### Crystals that contain iridium compared by volume per atom and maximum zone-centre phonon frequency without LO shift

The rows hold 7 crystals that contain iridium. Their volume per atom and maximum zone-centre phonon frequency without LO shift are calculated values, obtained with PBE in VASP.

| crystal | volume per atom (Å³) | max. phonon at Γ, no LO shift (cm⁻¹) |
|---|---|---|
| Ir2RuWO8 (Cmmm) | 11.138 | 754.93 |
| CrIr3 (Cu3Au type) | 13.940 | 177.78 |
| LaIrPb3 (I4mm) | 28.572 | 167.08 |
| NiIrSi2 (Pmn2_1) | 13.538 | 461.38 |
| TiIrO4 (Cmmm) | 10.911 | 743.30 |
| TaIr (P4/mmm) | 16.127 | 171.05 |
| CoIrSiGe (P2_1) | 13.066 | 378.95 |

Crystals with a larger volume per atom tend to have a lower maximum zone-centre phonon frequency without LO shift. Ir2RuWO8 breaks the tendency. With 11.138 Å³, its volume per atom is larger than the 10.911 Å³ of TiIrO4. Its maximum zone-centre phonon frequency without LO shift of 754.93 cm⁻¹ is higher than the 743.30 cm⁻¹ of TiIrO4. No crystal in the table exceeds LaIrPb3 in volume per atom, at 28.572 Å³. None falls below TiIrO4, at 10.911 Å³.